Density, density of states near the Fermi level and volume per atom of crystals that contain molybdenum

For 18 crystals that contain molybdenum, the density, density of states near the Fermi level and volume per atom were calculated at the WC level in SIESTA 5.4.2. The results are tabulated below. No calculation was needed for the mean atomic mass, which followed from the formula.

| crystal | density (g/cm³) | mean atomic mass (u) | DOS within 0.2 eV of the Fermi level (states/eV per atom) | volume per atom (Å³) |
|---|---|---|---|---|
| Nb2WMo (Pmm2) | 11.69 | 116 | 0.593 | 16.5 |
| TiMo (C2/m) | 7.53 | 72 | 1.175 | 15.9 |
| W6Mo (C2/m) | 18.05 | 171 | 0.489 | 15.8 |
| WMo (Cmm2) | 14.82 | 140 | 0.565 | 15.7 |
| W2Mo5 (C2/m) | 12.89 | 121 | 0.572 | 15.6 |
| Al5Mo (R32) | 4.18 | 38 | 0.266 | 15.3 |
| ZrTiMoSi6 (P2) | 5.13 | 45 | 0.270 | 14.5 |
| TiNbMoSi6 (P2) | 5.36 | 45 | 0.337 | 13.9 |
| NiRu2Mo (P2/m) | 11.02 | 89 | 1.188 | 13.4 |
| NiMo (P2/m) | 9.89 | 77 | 0.862 | 13.0 |
| WMoN2 (P3m1) | 10.94 | 77 | 0.644 | 11.7 |
| WMoSi2C4 (P3m1) | 6.89 | 48 | 0.401 | 11.6 |
| VMoSi2C4 (P3m1) | 4.65 | 31 | 0.474 | 11.2 |
| MoO2 (P4_2/mnm) | 6.51 | 43 | 0.331 | 10.9 |
| TaMo2N3 (P-62m) | 11.19 | 69 | 0.534 | 10.3 |
| MoB (Cmcm) | 8.64 | 53 | 0.447 | 10.3 |
| MoN (NiAs type) | 9.23 | 55 | 0.474 | 9.9 |
| TiMo3N4 (P2/m) | 8.29 | 49 | 0.413 | 9.8 |

- As a rule, where the mean atomic mass was higher, the density was higher too.
- The trend did not hold for NiMo compared with TaMo2N3. Although NiMo had the higher mean atomic mass (77 u versus 69 u), its density (9.89 g/cm³) was lower than that of TaMo2N3 (11.19 g/cm³).
- The lower density of NiMo compared with TaMo2N3 came from its volume per atom of 13.0 Å³, against 10.3 Å³. Density equals mean atomic mass divided by volume per atom, so the larger volume outweighed the heavier atoms of NiMo.
- The 6 crystals that contain tungsten had a mean density of 12.55 g/cm³, the others one of 7.63 g/cm³.